Longitudinal speed of sound and transverse speed of sound for a set of crystals of 5 elements

This table covers 15 crystals of 5 elements. The longitudinal speed of sound and transverse speed of sound shown for each were calculated with MACE-MPA-0, with MACE as the code.

```
crystal         structure  longitudinal speed of sound (km/s)  transverse speed of sound (km/s)
TiSiGeSnO8             P1                                3.47                              2.16
ZnBe3Cd2Te3Se3       P31m                                4.20                              2.26
ZnCuAgSnS4            I-4                                4.33                              2.08
Al2Ga2Sb2PN            P2                                4.37                              2.02
Al2Ga4SbPN4            Cm                                4.70                              2.52
Al8CoNiCu4Pt2        Fmm2                                5.06                              2.15
WMoSbAsP2              Pm                                5.09                              2.80
Sc2AlGa3P5N          P31m                                5.10                              2.11
Ni2PdPtSi3Ge           Pm                                5.35                              2.79
Mg2ZnCdCu2O6           Cm                                5.46                              2.32
Ba4Zr2HfTiO12      I4/mmm                                6.53                              3.74
ZrHfTi2Mo2N6           Pm                                6.74                              3.46
Mg3SiGe2P3N3         P31m                                6.93                              3.56
Sr2ScMnO5F           Pmmm                                6.97                              4.18
HfTiSiSnO8           Pmmm                                7.46                              4.05
```

For the longitudinal speed of sound, the range runs from 3.47 km/s for TiSiGeSnO8 up to 7.46 km/s for HfTiSiSnO8. As a rule of thumb for this table, the higher the transverse speed of sound, the higher the longitudinal speed of sound, although the trend is not strict. The trend does not hold for TiSiGeSnO8 and Al2Ga2Sb2PN. The transverse speed of sound is 2.16 km/s for TiSiGeSnO8 and 2.02 km/s for Al2Ga2Sb2PN, while the longitudinal speed of sound is 3.47 km/s for TiSiGeSnO8, which is lower than the 4.37 km/s of Al2Ga2Sb2PN.